We calculated the minimum optical phonon frequency, elastic constant C13 and shear modulus of 7 crystals of space group P4/mbm with PET-MAD-S 1.6, running UPET, and the values are set out in the table below.

| crystal | min. optical phonon at Γ (cm⁻¹) | C13 (GPa) | shear modulus (GPa) |
|---|---|---|---|
| Zr2TiSi2 | 139 | 76.21 | 88 |
| V2Al5 | 98 | 37.92 | 74 |
| La2Pd2Bi | 51 | 46.74 | 25 |
| Na3SiH7 | −228 | 15.65 | 14 |
| Rb3SiH7 | 30 | 7.72 | 9 |
| KAsTe2 | −129 | 7.26 | 8 |
| CsAsTe2 | −113 | 7.85 | 7 |

The elastic constant C13 ranged from 7.26 GPa for KAsTe2 to 76.21 GPa for Zr2TiSi2. The shear modulus and the elastic constant C13 went largely together: a higher shear modulus usually came with a higher elastic constant C13. One exception was V2Al5: its shear modulus was higher than that of La2Pd2Bi (74 GPa against 25 GPa), yet its elastic constant C13, 37.92 GPa, was lower than the 46.74 GPa of La2Pd2Bi.

Where the table gave a negative phonon frequency, the mode was imaginary in fact. Its presence meant that this form of the structure was not stable.